### Computed band gaps of crystals that contain zinc

Calculated values of band gaps follow for 7 crystals that contain zinc. Method: B3LYP. Program: the unnamed code. All geometries come from a prior relaxation with r2SCAN. Mean atomic mass is included for reference. It is derived from the formula alone.

```
crystal,structure,band gap (eV),mean atomic mass (u)
Li2ZnSiS4,Pmn2_1,4.46,29.4
MgZn4O5,I4/mmm,3.48,36.6
ZnAg2SiS4,Pmn2_1,2.87,54.7
ZnAu2SiS4,Pmn2_1,2.76,77.0
BaZnF4,Cmc2_1,7.33,46.5
ZnCu2SiS4,Pmn2_1,3.02,43.6
Zn3Cd2Te3Se2,Cm,1.86,96.2
```

- Sorting by band gap roughly reverses the order by mean atomic mass. A larger band gap mostly means a lower mean atomic mass.
- The trend fails for BaZnF4 and MgZn4O5. Of the two, BaZnF4 has the larger band gap, at 7.33 eV against 3.48 eV. Yet its mean atomic mass of 46.5 u is higher than the 36.6 u of MgZn4O5.
- The band gap of BaZnF4 is the largest in the set (7.33 eV). The band gap of Zn3Cd2Te3Se2 is the smallest (1.86 eV).